I calculated the minimum direct gap and ionisation energy of 7 films with (11-20) faces with HSE06, running VASP 6.6.1, and set out the values in the table below. The geometries come from an earlier relaxation with r2SCAN.

| crystal | crystal structure | film | minimum direct gap (eV) | ionisation energy (eV) |
|---|---|---|---|---|
| Be4CdSe2S3(11-20) | R3m | 7.2 Å | 3.7 | 6.65 |
| ScInO3(11-20) | P3m1 | 11.8 Å | 3.6 | 6.09 |
| Cd2HgTe2Se(11-20) | P3m1 | 6.8 Å | 1.8 | 5.78 |
| Al4Sb3As(11-20) | R3m | 8.5 Å | 1.9 | 5.41 |
| GaHgSbTe(11-20) | R3m | 8.9 Å | 1.5 | 5.22 |
| Al3GaBiAs3(11-20) | R3m | 8.3 Å | 1.7 | 5.17 |
| Ga4BSb2As3(11-20) | R3m | 8.0 Å | 1.3 | 5.10 |

The ionisation energy ranges from 5.10 eV for Ga4BSb2As3(11-20) to 6.65 eV for Be4CdSe2S3(11-20). Looking down the table, I see that the crystals with a larger minimum direct gap mostly show a higher ionisation energy too. I note an exception in Al4Sb3As(11-20) and Cd2HgTe2Se(11-20). Although Al4Sb3As(11-20) has a larger minimum direct gap (1.9 eV) than Cd2HgTe2Se(11-20) (1.8 eV), its ionisation energy of 5.41 eV is lower than the 5.78 eV found for Cd2HgTe2Se(11-20).